### Table of outward shift of the neighbours, density of states near the Fermi level and defect formation energy, point defects in crystals that contain titanium

Calculations with PBE in the unnamed plane-wave code gave outward shift of the neighbours, density of states near the Fermi level and defect formation energy for 8 point defects in crystals that contain titanium. The results are listed below.

```
crystal,crystal structure,defect,mean outward shift of neighbours (Å),DOS within 0.4 eV of the Fermi level (states/eV per atom),defect formation energy (eV)
TiTa2NbC4,R3m,"Nb vacancy, cell of 31 atoms",0.040,0.3,5.200
YTiSi,P4/nmm,"Ti vacancy, cell of 23 atoms",-0.020,1.1,2.554
ZrHfTiN3,Imm2,"Hf vacancy, cell of 29 atoms",0.090,0.3,2.357
Ti4Co7Ge6,Im-3m,"Co-on-Ti antisite, cell of 34 atoms",-0.036,0.7,2.192
TiNbSiGe,Cm,"Ge vacancy, cell of 31 atoms",-0.084,0.6,2.074
TiVCo2Si2,Pmn2_1,"Si-on-Co antisite (site 2 of 2), cell of 24 atoms",0.125,0.7,0.759
TiW7,P2/m,"W-on-Ti antisite, cell of 32 atoms",-0.011,0.5,0.202
Ti2TaVSi4,Pmm2,"Ta-on-V antisite, cell of 32 atoms",0.063,0.6,0.048
```

Here the defect formation energy says little about the outward shift of the neighbours. No clear trend is seen. The Nb vacancy in TiTa2NbC4 has the highest defect formation energy in the table, 5.200 eV. The lowest defect formation energy belongs to the Ta-on-V antisite in Ti2TaVSi4, with 0.048 eV. The defects carry no charge. Their energies assume atoms are exchanged with the pure elements.